Calculated band gaps of crystals that contain nitrogen

Using VASP 6.6.1, we computed the band gaps of 11 crystals that contain nitrogen at the HSE06 level. The results are listed in the table. All calculations were performed on structures that had previously been relaxed with r2SCAN. Unlike the other columns, the mean atomic mass does not result from the calculations and is obtained from the formula alone.

\begin{tabular}{lrr}
\hline
crystal & band gap (eV) & mean atomic mass (u) \\
\hline
TaNO (P2\_1/c) & 3.099 & 70 \\
Ga2AsN (P-4m2) & 0.000 & 57 \\
Y2AlN3 (Immm) & 1.646 & 41 \\
Sc2AlGaN4 (P3m1) & 3.940 & 30 \\
Sc2AlN3 (Immm) & 1.555 & 26 \\
Al2GaInN4 (Amm2) & 2.899 & 37 \\
B3P2N (Cmc2\_1) & 1.576 & 18 \\
Ga5As3N2 (Imm2) & 0.000 & 60 \\
Sc5GaN6 (C2/m) & 1.500 & 32 \\
SiN (Pnnm) & 2.656 & 21 \\
YSc2AlN4 (Pmm2) & 1.388 & 33 \\
\hline
\end{tabular}

No systematic correlation between the band gap and the mean atomic mass is apparent in these data. Not every crystal treated here is necessarily one that can be made, since calculations of this kind do not show this, and some exist only on paper.